# Calculated change in volume per atom and maximum gap near the Fermi level for calcium-doped crystals that contain oxygen

The table below gives the change in volume per atom and maximum gap near the Fermi level of 13 calcium-doped crystals that contain oxygen, calculated with r2SCAN in the unnamed plane-wave code.

```
crystal    crystal structure                      defect  change in volume (%)  max. gap near the Fermi level (eV)
LiO                 P6_3/mmc  Ca-doped, cell of 72 atoms                  3.44                                 2.2
LiNbO3                   R3c  Ca-doped, cell of 40 atoms                  3.25                                 3.5
ZrO2                  Pca2_1  Ca-doped, cell of 24 atoms                  3.24                                 3.6
Na3AgO2                 Ibam  Ca-doped, cell of 24 atoms                  3.12                                 1.4
La2MgMnO6                R-3  Ca-doped, cell of 40 atoms                  2.91                                 2.7
MgO2                    Pa-3  Ca-doped, cell of 48 atoms                  2.26                                 4.6
YTaO4                   P2/c  Ca-doped, cell of 24 atoms                  0.71                                 4.6
LaY3O6                  P3m1  Ca-doped, cell of 40 atoms                  0.45                                 4.5
Sr3V2O8                 R-3m  Ca-doped, cell of 52 atoms                 -0.58                                 4.1
LaAlO3                  R-3c  Ca-doped, cell of 40 atoms                 -0.69                                 4.4
KSbO3                    R-3  Ca-doped, cell of 40 atoms                 -0.99                                 3.3
SrLu2O4                 Cmcm  Ca-doped, cell of 28 atoms                 -1.29                                 3.5
BaTiO3                   R3m  Ca-doped, cell of 45 atoms                 -1.31                                 2.8
```

No clear relationship between the change in volume per atom and the maximum gap near the Fermi level emerges from this table.